Table of lattice parameter a, lattice parameter b, formation energy and band gap for crystals of space group Pbam

For 7 crystals of space group Pbam, we report the lattice parameter a, lattice parameter b, formation energy and band gap as obtained from calculations with PBE, run in SIESTA 5.4.2.

\begin{tabular}{lrrrr}
\hline
crystal & a (Å) & b (Å) & formation energy (eV/atom) & band gap (eV) \\
\hline
Ca2SnO4 & 5.8394 & 9.78 & -2.5386 & 2.499 \\
Ca2PbO4 & 5.9307 & 9.88 & -2.2107 & 1.301 \\
Sr2HfO4 & 6.1022 & 10.32 & -3.2698 & 3.408 \\
BaTa2O6 & 6.1293 & 10.61 & -3.0786 & 2.822 \\
Ba2SnO4 & 6.5460 & 10.58 & -2.3840 & 1.820 \\
Ba2PbO4 & 6.6116 & 10.66 & -2.1128 & 0.946 \\
Na2MnCl4 & 7.0360 & 11.97 & -1.6428 & 2.232 \\
\hline
\end{tabular}

Across the table, crystals with a larger lattice parameter a tend to have a larger lattice parameter b as well, although the trend is not strict. Set against BaTa2O6, Ba2SnO4 breaks the pattern: with 6.5460 Å its lattice parameter a is larger than the 6.1293 Å of BaTa2O6, but with 10.58 Å its lattice parameter b is smaller than the 10.61 Å of BaTa2O6. The lattice parameter a is largest for Na2MnCl4, with 7.0360 Å, and smallest for Ca2SnO4, with 5.8394 Å.